### The elastic constant C12 and elastic constant C11 of selected crystals of four elements, as calculated

Each row of the table corresponds to one of 13 crystals of four elements and gives its elastic constant C12 and elastic constant C11. The values were calculated with SevenNet-0 using SevenNet 0.13.0.

\begin{tabular}{lrrr}
\hline
crystal & structure & C12 (GPa) & C11 (GPa) \\
\hline
La6MgInC2 & P4/mmm & 38.7 & 90.6 \\
RbAuC2N2 & R-3 & 3.8 & 10.4 \\
ZnHgTeS & R3m & 31.1 & 50.8 \\
CoNiMoSi6 & P3m1 & 155.4 & 192.8 \\
ZrHfTaN3 & P3m1 & 244.8 & 402.8 \\
Al2GaInO6 & P-6m2 & 251.7 & 234.3 \\
Ba2Hf2SO5 & I4/mmm & 77.9 & 292.8 \\
MgZn2CdO4 & P-42m & 105.5 & 139.7 \\
Ca2ZrTiO6 & P4mm & 46.0 & 181.0 \\
La2YScO6 & P-3m1 & 132.0 & 156.7 \\
ZnCrGaFe & P4mm & 125.6 & 162.4 \\
Al4CoNi2Ru & R-3m & 138.1 & 251.2 \\
Na2GaBC2 & P-6m2 & 138.7 & 172.8 \\
\hline
\end{tabular}

The elastic constant C11 ranges from 10.4 GPa for RbAuC2N2 up to 402.8 GPa for ZrHfTaN3. The elastic constants C11 and elastic constants C12 in the table broadly rise together, so that a crystal with a higher elastic constant C11 usually also has a higher elastic constant C12. One departure from this trend is Ba2Hf2SO5: its elastic constant C11 of 292.8 GPa is higher than that of Na2GaBC2 (172.8 GPa), yet its elastic constant C12, 77.9 GPa, is lower than the 138.7 GPa of Na2GaBC2. Splitting the table into the 3 crystals that contain carbon and all others gives mean elastic constants C11 of 91.3 GPa and 206.4 GPa, respectively.